I calculated the outward shift of the neighbours and gap between filled and empty levels of 17 point defects in crystals that contain gallium with PBE+D3(BJ), using GPAW, and collected the results in the following table.

```
crystal      crystal structure                                                                                     defect  mean outward shift of neighbours (Å)  gap between filled and empty levels (eV)
GaInSe2                    R3m      Se vacancy (next to 3 In), −1.6% biaxial strain in the (0001) plane, cell of 27 atoms                                 -0.32                                      0.91
Ga3In5Se5S3                 Cm                                                 Se vacancy (site 4 of 5), cell of 31 atoms                                  0.17                                      0.68
GaIn3Se3S                 P3m1                                           S-on-Se antisite (site 3 of 3), cell of 32 atoms                                 -0.03                                      0.49
Ga2In2TeSe3               P3m1                                                               Te vacancy, cell of 31 atoms                                 -0.35                                      0.38
Ga7InSe7S                 P3m1                                                 Se vacancy (site 4 of 7), cell of 47 atoms                                 -0.37                                      0.38
Ga8Te3Se3S2               P3m1                                                 Te vacancy (site 1 of 3), cell of 47 atoms                                 -0.55                                      0.37
Ga8Se5S3                    Cm                                                 Se vacancy (site 1 of 5), cell of 31 atoms                                 -0.11                                      0.35
Ga3InSe4                  P3m1                                                 Se vacancy (site 4 of 4), cell of 31 atoms                                 -0.18                                      0.26
Ga8Te4Se3S                P3m1                                           S-on-Te antisite (site 3 of 4), cell of 48 atoms                                 -0.14                                      0.18
Ga2SeS                   P-3m1                                          Ga-on-Se antisite (site 1 of 2), cell of 48 atoms                                  0.28                                      0.00
GaIn3TeSe3                P3m1                                                 In vacancy (site 2 of 3), cell of 31 atoms                                 -0.74                                      0.00
Ga2TeSe                  P-3m1                                Se-on-Ga antisite (next to 1 Ga and 3 Te), cell of 32 atoms                                  0.26                                      0.00
GaTe                      C2/m                                          Ga-on-Te antisite (site 2 of 3), cell of 36 atoms                                 -0.07                                      0.00
Ga4Te2SeS                 P3m1                                                 Ga vacancy (site 1 of 4), cell of 31 atoms                                 -0.58                                      0.00
Ga3InTeSe3                P3m1  Se-on-Ga antisite (site 2 of 3), +2% biaxial strain in the (0001) plane, cell of 32 atoms                                  0.19                                      0.00
Ga4Te3Se                  P3m1                                                 Ga vacancy (site 2 of 4), cell of 31 atoms                                 -0.54                                      0.00
GaSe                       R3m                                          Ga-on-Se antisite (site 2 of 2), cell of 28 atoms                                  0.12                                      0.00
```

Of all the crystals in the table, the Ga-on-Se antisite in Ga2SeS had the largest outward shift of the neighbours (0.28 Å), and the In vacancy in GaIn3TeSe3 had the smallest outward shift of the neighbours (-0.74 Å). The outward shift of the neighbours and the gap between filled and empty levels did not appear to be related in any clear way. For the Te vacancy in Ga8Te3Se3S2 and the Ga vacancy in Ga4Te3Se, the outward shift of the neighbours was nearly equal, -0.55 Å against -0.54 Å, yet the gap between filled and empty levels differed clearly, 0.37 eV against 0.00 eV.